The density of states near the Fermi level, distance to the site's neighbours and substitution energy of 7 antimony-doped crystals were computed with r2SCAN. VASP 6.6.1 was used for all runs, and the table shows the results.

| crystal | crystal structure | defect | DOS within 0.4 eV of the Fermi level (states/eV per atom) | mean distance to neighbours (Å) | substitution energy (eV) |
|---|---|---|---|---|---|
| AlRu | CsCl type | Sb-doped, cell of 32 atoms | 0.560 | 2.7840 | 1.6 |
| MoSi3C4 | P3m1 | Sb-doped, cell of 32 atoms | 0.307 | 2.0689 | 3.4 |
| Si4GeC3 | Amm2 | Sb-doped, cell of 32 atoms | 0.087 | 2.4202 | 2.1 |
| Ni2MoSi3 | R3m | Sb-doped, cell of 24 atoms | 0.479 | 2.4426 | 1.5 |
| TiTa2Si2 | P4/mbm | Sb-doped, cell of 30 atoms | 0.402 | 2.7215 | 2.8 |
| Hf2SnC | P6_3/mmc | Sb-doped, cell of 32 atoms | 0.340 | 3.1918 | 0.1 |
| CaAu2Ge2 | I4/mmm | Sb-doped, cell of 25 atoms | 0.283 | 2.8277 | 0.0 |

Crystals with a larger distance to the site's neighbours mostly have a lower substitution energy. Sb-doped AlRu and Sb-doped Ni2MoSi3 break the tendency. With 2.7840 Å, Sb-doped AlRu has a larger distance to the site's neighbours than Sb-doped Ni2MoSi3, which has 2.4426 Å. Yet the substitution energy of Sb-doped AlRu, 1.6 eV, is higher than that of Sb-doped Ni2MoSi3, 1.5 eV. At the top of the range in distance to the site's neighbours is Sb-doped Hf2SnC, with 3.1918 Å. At the bottom is Sb-doped MoSi3C4, with 2.0689 Å.

The defects are neutral. Their energies are for atoms exchanged with the pure elements.